## Table of elastic constant C11 and volume per atom for crystals that contain magnesium

The table below lists the elastic constant C11 and volume per atom of 11 crystals that contain magnesium, as calculated with SevenNet-0+D3(BJ) in SevenNet 0.13.0.

| crystal | C11 (GPa) | volume per atom (Å³) |
|---|---|---|
| MgGeO3 (R32) | 301.60 | 9.755 |
| Mg2TiSiO6 (R3) | 333.16 | 9.542 |
| MgTiO3 (R3c) | 283.36 | 10.290 |
| MgCdTe2 (R3m) | 53.56 | 33.793 |
| MgPbO2 (P4mm) | 104.20 | 16.967 |
| MgCdGe2O6 (R3) | 310.17 | 10.661 |
| MgCdGeSnO6 (R3) | 279.99 | 11.526 |
| Mg2ZrSiO6 (R3) | 319.87 | 10.062 |
| MgSn5O6 (P4mm) | 82.98 | 17.481 |
| Mg2Zn2CdO5 (R3m) | 172.69 | 12.902 |
| Mg2HfSiO6 (R3) | 334.94 | 10.055 |

Of the crystals listed, Mg2HfSiO6 has the highest elastic constant C11, 334.94 GPa, and MgCdTe2 the lowest, 53.56 GPa. The elastic constant C11 and the volume per atom tend to move in opposite directions: where the elastic constant C11 is higher, the volume per atom is usually smaller. Mg2ZrSiO6 and MgGeO3 form an exception: with elastic constant C11 values of 319.87 GPa and 301.60 GPa, the volume per atom of Mg2ZrSiO6 (10.062 Å³) is larger than that of MgGeO3 (9.755 Å³). The elastic constant C11 does not change in one direction along the series Mg2TiSiO6 333.16 GPa, Mg2ZrSiO6 319.87 GPa, Mg2HfSiO6 334.94 GPa, although only one element is replaced by the next one down its group.